Maximum atomic spin moment and ionisation energy calculated for films that contain chromium

The following table contains calculated values of maximum atomic spin moment and ionisation energy for 10 films that contain chromium. The calculations were carried out in VASP with r2SCAN.

| crystal | crystal structure | film | max. spin moment of an atom (μB) | ionisation energy (eV) |
|---|---|---|---|---|
| CsCrCl3(100) | C2/m | 6.2 Å | 3.75 | 3.538 |
| NaCrSe2(11-20) | R-3m | 7.3 Å | 3.24 | 4.594 |
| CsCrS2(11-20) | R-3m | 7.3 Å | 3.20 | 3.073 |
| KCrS2(11-20) | R-3m | 5.4 Å | 3.19 | 3.554 |
| CrCuS2(11-20) | R3m | 6.9 Å | 3.17 | 5.157 |
| NaCrS2(11-20) | R-3m | 7.1 Å | 3.12 | 4.572 |
| TaCrO4(110) | I4_1md | 4.6 Å | 2.83 | 6.615 |
| NbCrO4(100) | I-4m2 | 3.9 Å | 2.82 | 5.867 |
| YCrO3(001) | Pnma | 5.2 Å | 2.81 | 4.728 |
| CrIn2TeO8(010) | Cmmm | 3.4 Å | 2.16 | 6.414 |

A larger maximum atomic spin moment mostly goes with a lower ionisation energy in this table, but not in every case. Not all crystals follow the trend, as NaCrSe2(11-20) and KCrS2(11-20) show. The maximum atomic spin moment is larger for NaCrSe2(11-20) (3.24 μB versus 3.19 μB), but the ionisation energy of NaCrSe2(11-20), 4.594 eV, is higher than that of KCrS2(11-20), 3.554 eV. A second case of this kind is given by TaCrO4(110) and YCrO3(001). The maximum atomic spin moment is 2.83 μB for TaCrO4(110) and 2.81 μB for YCrO3(001), so it is larger for TaCrO4(110). The ionisation energy, however, is 6.615 eV for TaCrO4(110) and 4.728 eV for YCrO3(001), which means that it is higher for TaCrO4(110). The lowest ionisation energy in this set, 3.073 eV, belongs to CsCrS2(11-20), and the highest ionisation energy, 6.615 eV, belongs to TaCrO4(110).